Here we turn to 9 films with (100) faces. Their mean nearest-neighbour distance and surface energy, as calculated with EAM in LAMMPS 22 Jul 2025, are listed in the table that follows.

```
crystal	crystal structure	film	mean nearest-neighbour distance (Å)	surface energy (J/m²)
W3Mo2(100)	C2/m	10.6 Å	2.716	2.673
TaW(100)	Cmmm	9.7 Å	2.755	2.649
TiW2(100)	Fmmm	9.5 Å	2.714	2.454
ZrTa2(100)	I4/mmm	6.7 Å	2.844	2.146
PdPt(100)	P4/nmm	6.9 Å	2.663	2.130
FeCo(100)	Cmmm	5.6 Å	2.432	2.000
Fe2Co(100)	Fmmm	5.6 Å	2.435	1.890
FeCoPd(100)	I4mm	5.6 Å	2.486	1.786
TaPd8(100)	I4/mmm	8.2 Å	2.703	1.621
```

The surface energy is highest for W3Mo2(100), where it reaches 2.673 J/m², and lowest for TaPd8(100), where it comes to 1.621 J/m². We can see a general tendency here: where the mean nearest-neighbour distance is larger, the surface energy is mostly higher as well. The tendency does not hold for TaPd8(100) and FeCo(100). With a larger mean nearest-neighbour distance (2.703 Å against 2.432 Å), TaPd8(100) still has a lower surface energy (1.621 J/m² against 2.000 J/m²). Among the crystals, 3 contain tungsten. Their surface energy averages 2.592 J/m², and that of the others averages 1.929 J/m².